Comparison of crystals of two elements by formation energy, volume per atom and density

For 6 crystals of two elements, the formation energy, volume per atom and density given below were calculated with PBEsol in VASP.

| crystal | structure | formation energy (eV/atom) | volume per atom (Å³) | density (g/cm³) |
|---|---|---|---|---|
| AlFe | CsCl type | -0.365 | 11.53 | 5.97 |
| SbO2 | Pna2_1 | -1.487 | 12.99 | 6.55 |
| Ta7Cu6 | R-3m | 0.018 | 14.68 | 14.34 |
| Al5Rh | I4/mcm | -0.436 | 16.34 | 4.03 |
| Hg7Mo | Fm-3m | 0.230 | 20.45 | 15.23 |
| PbTe | Cmcm | -0.333 | 33.97 | 8.18 |

Crystals with a higher density tend to have a higher formation energy as well. Compared with AlFe, SbO2 has a higher density (6.55 g/cm³ against 5.97 g/cm³) but a lower formation energy (-1.487 eV/atom against -0.365 eV/atom), contrary to the trend.